Using VASP 6.6.1 with PBEsol, we computed distance to the site's neighbours and change in volume per atom for 9 point defects in crystals that contain carbon. The values follow.

```
crystal	crystal structure	defect	mean distance to neighbours (Å)	change in volume (%)
Na4CaCS	P-6m2	Cl-doped, cell of 28 atoms	3.0438	2.286
NbC	rock salt	12.5% Cl	2.4611	6.031
Al3InC3	P-6m2	As-doped, cell of 28 atoms	2.3958	4.268
Ti2C	Fd-3m	6.25% S	2.2817	1.544
Nb6C5	C2/m	6.67% O	2.2656	-0.245
SnC	P6_3mc	6.25% N	2.1989	0.251
Ti2CN	Pmm2	25% O	2.1922	-1.222
Hf3W3C5	Cm	16.7% Ta	2.1903	-0.967
MoSi2C3	P3m1	6.25% In	2.1115	1.999
```

Crystals whose distance to the site's neighbours is larger tend to have a larger change in volume per atom as well. Compared with MoSi2C3 with 6.25% In, Nb6C5 with 6.67% O has a larger distance to the site's neighbours (2.2656 Å, 2.1115 Å) and still a smaller change in volume per atom (−0.245 %, 1.999 %). The largest change in volume per atom belongs to NbC with 12.5% Cl (6.031 %), the smallest to Ti2CN with 25% O (−1.222 %).